### The defect formation energy, outward shift of the neighbours, density of states near the Fermi level and maximum shift of a host atom of point defects in crystals that contain oxygen

The 11 point defects in crystals that contain oxygen in the following table are characterised by their defect formation energy, outward shift of the neighbours, density of states near the Fermi level and maximum shift of a host atom, each value being the result of a calculation with PBEsol in the unnamed plane-wave code.

<table>
<tr><th>crystal</th><th>crystal structure</th><th>defect</th><th>defect formation energy (eV)</th><th>mean outward shift of neighbours (Å)</th><th>DOS within 0.4 eV of the Fermi level (states/eV per atom)</th><th>max. shift of a host atom (Å)</th></tr>
<tr><td>LaCu7O12</td><td>Im-3</td><td>La-on-Cu antisite (6-fold site), cell of 40 atoms</td><td>−4.27</td><td>0.262</td><td>0.4</td><td>0.27</td></tr>
<tr><td>Zr4O</td><td>R-3</td><td>O vacancy (site 1 of 2), cell of 29 atoms</td><td>−0.07</td><td>0.010</td><td>0.7</td><td>0.04</td></tr>
<tr><td>CdO</td><td>rock salt</td><td>O vacancy, cell of 31 atoms</td><td>0.62</td><td>−0.019</td><td>0.0</td><td>0.02</td></tr>
<tr><td>ZnCuO2</td><td>P3m1</td><td>O vacancy (site 1 of 6), cell of 47 atoms</td><td>1.67</td><td>0.392</td><td>0.6</td><td>0.45</td></tr>
<tr><td>IrBiO4</td><td>C2/c</td><td>Ir-on-Bi antisite, cell of 36 atoms</td><td>3.13</td><td>−0.050</td><td>0.5</td><td>0.32</td></tr>
<tr><td>Fe2O3</td><td>R-3c</td><td>O vacancy, cell of 39 atoms</td><td>3.43</td><td>−0.082</td><td>0.8</td><td>0.11</td></tr>
<tr><td>CsOs2O6</td><td>Fd-3m</td><td>Cs vacancy, cell of 35 atoms</td><td>3.60</td><td>0.055</td><td>0.6</td><td>0.16</td></tr>
<tr><td>HfTi2VO8</td><td>Cmm2</td><td>O vacancy (site 4 of 4), cell of 23 atoms</td><td>3.67</td><td>0.376</td><td>0.3</td><td>0.44</td></tr>
<tr><td>SrGeO3</td><td>cubic perovskite</td><td>O vacancy, cell of 39 atoms</td><td>3.86</td><td>0.016</td><td>0.0</td><td>0.18</td></tr>
<tr><td>IrWO5</td><td>Amm2</td><td>O vacancy (next to 2 W), cell of 27 atoms</td><td>4.96</td><td>0.116</td><td>0.4</td><td>0.23</td></tr>
<tr><td>LiNiP2O7</td><td>C2</td><td>Li-on-P antisite, cell of 33 atoms</td><td>7.58</td><td>0.329</td><td>0.3</td><td>0.79</td></tr>
</table>

A tendency can be seen between the two properties, in that a larger outward shift of the neighbours usually comes with a larger maximum shift of a host atom. A departure from this tendency is seen for the Cs vacancy in CsOs2O6 and the Ir-on-Bi antisite in IrBiO4. Of the two, the Cs vacancy in CsOs2O6 has the larger outward shift of the neighbours, 0.055 Å compared with −0.050 Å, whereas its maximum shift of a host atom, 0.16 Å, is smaller than the 0.32 Å of the Ir-on-Bi antisite in IrBiO4. The outward shifts of the neighbours range from −0.082 Å for the O vacancy in Fe2O3 up to 0.392 Å for the O vacancy in ZnCuO2. Only neutral defects are treated, and each energy is for atoms exchanged with the pure elements.